Calculated values of volume per atom, maximum zone-centre phonon frequency without LO shift and minimum optical phonon frequency for crystals that contain tungsten

The following table contains the calculated volume per atom, maximum zone-centre phonon frequency without LO shift and minimum optical phonon frequency for 18 crystals that contain tungsten. All values were obtained with SevenNet-l3i5 in SevenNet 0.13.0.

```
crystal           volume per atom (Å³)  max. phonon at Γ, no LO shift (cm⁻¹)  min. optical phonon at Γ (cm⁻¹)
Ti3WO8 (C222)                     12.4                                   688                            73.05
HfNbW2N4 (P3m1)                   10.9                                   707                          -161.77
HfGa6W (C2/m)                     16.2                                   197                            51.25
TaWC2 (P4/mmm)                    10.9                                   441                           -76.70
HfWMo2N4 (C2/m)                   10.7                                   534                            37.20
TiNbCo8W2 (P3m1)                  12.2                                   393                            36.13
WSbO5 (Pnma)                      17.7                                   962                          -110.45
WMoO6 (P4mm)                      14.5                                   979                          -106.14
Zr2TiWSi4 (Pm)                    16.1                                   430                           113.70
W2Si3Ge (Pm)                      14.1                                   465                            65.72
CrW2MoN4 (Cm)                      9.8                                   570                            69.72
W2MoN3 (P-6m2)                    10.4                                   580                            58.84
WMoO6 (P4/n)                      14.4                                   975                           -86.89
HfWO5 (Pmn2_1)                    14.7                                   883                           -32.41
Cr3WMo2N6 (Cm)                     9.3                                   660                            65.69
CrW3O12 (I4mm)                    14.0                                  1060                          -349.06
Co3Rh3W2 (Amm2)                   13.4                                   240                           -37.89
WMoC (R3m)                        12.8                                   509                           122.21
```

Of the crystals in the table, WSbO5 had the largest volume per atom (17.7 Å³) and Cr3WMo2N6 the smallest volume per atom (9.3 Å³). The minimum optical phonon frequency and the volume per atom did not show any consistent trend with respect to each other in this set. For the 5 crystals that contain nitrogen, the volume per atom averaged 10.2 Å³. The other crystals averaged 14.1 Å³. For W2Si3Ge and Cr3WMo2N6, the minimum optical phonon frequency was almost equal, 65.72 cm⁻¹ versus 65.69 cm⁻¹, while the volume per atom was 14.1 Å³ for W2Si3Ge and 9.3 Å³ for Cr3WMo2N6. In the table, imaginary phonon frequencies were listed as negative numbers. Their presence showed that the structure was not stable in the form considered.